**Crystals of four elements compared by density, minimum optical phonon frequency, band gap and bulk modulus**

Tabulated are calculated density, minimum optical phonon frequency, band gap and bulk modulus (PBE, VASP 6.6.1) for 6 crystals of four elements.

| crystal | structure | density (g/cm³) | min. optical phonon at Γ (cm⁻¹) | band gap (eV) | bulk modulus (GPa) |
|---|---|---|---|---|---|
| Zr2NiPtSn2 | R3m | 9.00 | 95.16 | 0.66 | 128 |
| GaCo4AuS8 | F-43m | 5.53 | 73.83 | 0.50 | 109 |
| Al4InAs2P3 | R3m | 3.37 | 48.13 | 1.35 | 71 |
| AlGa3Sb2As2 | P3m1 | 4.88 | 38.17 | 0.00 | 53 |
| Zn3Cd2TeSe4 | Imm2 | 5.29 | 31.75 | 0.47 | 49 |
| In4SbAs2P | P-42m | 5.19 | 48.11 | 0.00 | 47 |

Where the band gap is larger, the bulk modulus is usually higher too. An exception is Al4InAs2P3: its band gap is larger than that of Zr2NiPtSn2 (1.35 eV against 0.66 eV), yet its bulk modulus is lower (71 GPa against 128 GPa).